PET-OMAD-S calculations in UPET 0.3.1 supply the volume per atom and elastic constant C11 for the 15 crystals that contain silver of this table.

```json
[
  {"crystal": "Rb2AgBiBr6", "structure": "P4/mmm", "volume per atom (Å³)": 35.938, "C11 (GPa)": 54.2},
  {"crystal": "Ag4Au", "structure": "R-3m", "volume per atom (Å³)": 16.657, "C11 (GPa)": 184.1},
  {"crystal": "Cd2AgAu", "structure": "Heusler", "volume per atom (Å³)": 18.145, "C11 (GPa)": 102.3},
  {"crystal": "Zn2AlAgSe4", "structure": "I-42m", "volume per atom (Å³)": 23.209, "C11 (GPa)": 81.9},
  {"crystal": "Li4Ag2PbBi", "structure": "R3m", "volume per atom (Å³)": 18.580, "C11 (GPa)": 81.1},
  {"crystal": "GaAgO2", "structure": "R-3m", "volume per atom (Å³)": 11.929, "C11 (GPa)": 233.2},
  {"crystal": "MgAg", "structure": "CsCl type", "volume per atom (Å³)": 17.650, "C11 (GPa)": 80.3},
  {"crystal": "Ta2AgRu", "structure": "I4/mmm", "volume per atom (Å³)": 15.987, "C11 (GPa)": 223.7},
  {"crystal": "Li2AgAuSn2", "structure": "P-6m2", "volume per atom (Å³)": 18.982, "C11 (GPa)": 93.2},
  {"crystal": "CdAg2GeSe4", "structure": "I-42m", "volume per atom (Å³)": 25.686, "C11 (GPa)": 64.5},
  {"crystal": "MgAgHgSn", "structure": "F-43m", "volume per atom (Å³)": 20.882, "C11 (GPa)": 48.2},
  {"crystal": "GaAgTe2", "structure": "I-42d", "volume per atom (Å³)": 30.003, "C11 (GPa)": 61.9},
  {"crystal": "Ag2Se", "structure": "Pn-3m", "volume per atom (Å³)": 29.214, "C11 (GPa)": 38.1},
  {"crystal": "Al3Ag", "structure": "R-3m", "volume per atom (Å³)": 16.175, "C11 (GPa)": 129.2},
  {"crystal": "ZrZnAg2", "structure": "Heusler", "volume per atom (Å³)": 17.171, "C11 (GPa)": 124.9}
]
```

A higher elastic constant C11 mostly goes with a smaller volume per atom. Li2AgAuSn2 has a higher elastic constant C11 than MgAg (93.2 GPa against 80.3 GPa). Its volume per atom, at 18.982 Å³, is nevertheless larger than the 17.650 Å³ of MgAg. At 35.938 Å³, the volume per atom of Rb2AgBiBr6 is the largest in the table. That of GaAgO2, at 11.929 Å³, is the smallest.